**Summary of calculated mean nearest-neighbour distance, density of states near the Fermi level and density in crystals that contain thallium**

Here we summarize LDA calculations in SIESTA of the mean nearest-neighbour distance, density of states near the Fermi level and density for 9 crystals that contain thallium. Note that the mean atomic mass comes from the formula alone, not from the calculations.

```
crystal    structure  mean atomic mass (u)  mean nearest-neighbour distance (Å)  DOS within 0.2 eV of the Fermi level (states/eV per atom)  density (g/cm³)
TlGe2AsN4        I-4                 60.07                               2.0035                                                       0.70            7.306
TlCo2S2       I4/mmm                 77.27                               2.3809                                                       0.80            7.771
TlNi2S2       I4/mmm                 77.18                               2.4091                                                       0.85            7.628
TlCu2S2       I4/mmm                 79.12                               2.4952                                                       0.51            7.415
HfTlIrRu       F-43m                169.04                               2.7772                                                       0.16           17.022
TlP        CsCl type                117.68                               3.0281                                                       0.61            9.143
TlAs       CsCl type                139.65                               3.1141                                                       0.60            9.975
InTlSb2       P4/mmm                140.68                               3.1338                                                       0.48            8.534
TlBi       CsCl type                206.68                               3.3499                                                       0.59           11.860
```

The density of states near the Fermi level is highest for TlNi2S2, with 0.85 states/eV per atom, and lowest for HfTlIrRu, with 0.16 states/eV per atom. On the whole, a higher mean atomic mass goes with a lower density of states near the Fermi level, but not in every case. The trend does not hold for TlAs and TlCu2S2. With 139.65 u against 79.12 u, TlAs has the higher mean atomic mass, and still its density of states near the Fermi level, at 0.60 states/eV per atom, is higher than that of TlCu2S2, at 0.51 states/eV per atom.

LDA usually gives volumes slightly smaller than measured, and so densities slightly too high.